Calculated outward shift of the neighbours and maximum atomic spin moment for arsenic vacancies in crystals that contain arsenic

We calculated the outward shift of the neighbours and maximum atomic spin moment of 10 arsenic vacancies in crystals that contain arsenic with PBE, using VASP 6.6.1. The results are shown in the table below.

| crystal | crystal structure | defect | mean outward shift of neighbours (Å) | max. spin moment of an atom (μB) |
|---|---|---|---|---|
| Al4SbAs2P | Pm | As vacancy (site 1 of 2), cell of 31 atoms | −0.203 | 0.04 |
| Al4AsP3 | R3m | As vacancy, cell of 31 atoms | −0.180 | 0.05 |
| Al6GaAs7 | R3m | As vacancy (site 6 of 7), cell of 41 atoms | −0.276 | 0.06 |
| Al2GaBAs4 | Pm | As vacancy (site 4 of 4), cell of 31 atoms | 0.144 | 0.12 |
| Al3Ga2As3P2 | Cm | As vacancy (site 2 of 3), cell of 29 atoms | −0.240 | 0.20 |
| Cs3As5O9 | P31m | As vacancy (site 2 of 2), cell of 33 atoms | −0.104 | 0.45 |
| Fe2As | P4/nmm | As vacancy, cell of 23 atoms | −0.285 | 2.62 |
| MnPdAs | P-62m | As vacancy (next to 3 Mn and 6 Pd), cell of 26 atoms | −0.199 | 3.92 |
| MnCuAs | P4/nmm | As vacancy, cell of 23 atoms | −0.106 | 3.92 |
| EuAgAs | P6_3/mmc | As vacancy, cell of 23 atoms | −0.281 | 6.59 |

Of all the crystals in the table, the As vacancy in Al2GaBAs4 has the largest outward shift of the neighbours, at 0.144 Å, and the As vacancy in Fe2As has the smallest outward shift of the neighbours, at −0.285 Å. Sorting the crystals by maximum atomic spin moment does not bring any order into the outward shift of the neighbours. In this table, the two properties are not clearly related.